The table lists the calculated density of states near the Fermi level, degree of spin polarisation near the Fermi level and net spin moment per atom of 10 crystals of space group P6/mmm, obtained with r2SCAN in VASP.

| crystal | DOS within 0.2 eV of the Fermi level (states/eV per atom) | degree of spin polarisation (%) | net moment per atom (μB) |
|---|---|---|---|
| FeSb | 0.58 | 40.62 | 1.3 |
| FeSi | 0.58 | 24.77 | 0.7 |
| FeGe | 0.52 | 1.00 | 1.1 |
| LuNi5 | 0.75 | 54.21 | 0.3 |
| ScCo5 | 1.11 | 70.53 | 1.3 |
| LuCo5 | 1.20 | 75.21 | 1.3 |
| ScFe3B2 | 0.47 | 51.80 | 0.8 |
| ThFe2H2 | 0.53 | 33.24 | 0.9 |
| LaFe5 | 0.86 | 66.74 | 2.0 |
| ScFe5 | 0.76 | 61.62 | 1.9 |

A higher density of states near the Fermi level mostly goes with a higher degree of spin polarisation near the Fermi level. Against this tendency, FeSi has a higher density of states near the Fermi level than ScFe3B2 (0.58 states/eV per atom and 0.47 states/eV per atom) and still a lower degree of spin polarisation near the Fermi level (24.77 % and 51.80 %).